## Calculated longitudinal speed of sound, mean nearest-neighbour distance, elastic constant C13 and elastic constant C11 of crystals of three elements

The following table gives the longitudinal speed of sound, mean nearest-neighbour distance, elastic constant C13 and elastic constant C11 of 8 crystals of three elements, as calculated in SevenNet 0.13.0 with SevenNet-l3i5+D3(BJ).

| crystal | structure | longitudinal speed of sound (km/s) | mean nearest-neighbour distance (Å) | C13 (GPa) | C11 (GPa) |
|---|---|---|---|---|---|
| Sc3InO6 | R3 | 7.50 | 2.075 | 117.62 | 289 |
| CaMg2Bi2 | P-3m1 | 3.22 | 2.976 | 27.76 | 60 |
| InBN2 | P-4m2 | 7.30 | 1.781 | 146.96 | 418 |
| ScTaO4 | I-4m2 | 6.36 | 2.001 | 127.56 | 379 |
| Li2BiCl5 | I4/m | 3.20 | 2.433 | 8.36 | 40 |
| Ga3SbO6 | R3 | 6.06 | 1.991 | 92.40 | 270 |
| Zr2GeO6 | P-3m1 | 7.31 | 2.111 | 210.75 | 314 |
| Al3In2P5 | R3m | 5.77 | 2.401 | 39.70 | 120 |

Of the crystals in the table, CaMg2Bi2 has the largest mean nearest-neighbour distance, at 2.976 Å, and InBN2 has the smallest, at 1.781 Å. In most cases, a higher elastic constant C11 goes together with a smaller mean nearest-neighbour distance. One exception: Zr2GeO6 has a higher elastic constant C11 than Ga3SbO6 (314 GPa against 270 GPa), while the mean nearest-neighbour distance of Zr2GeO6 is larger (2.111 Å against 1.991 Å).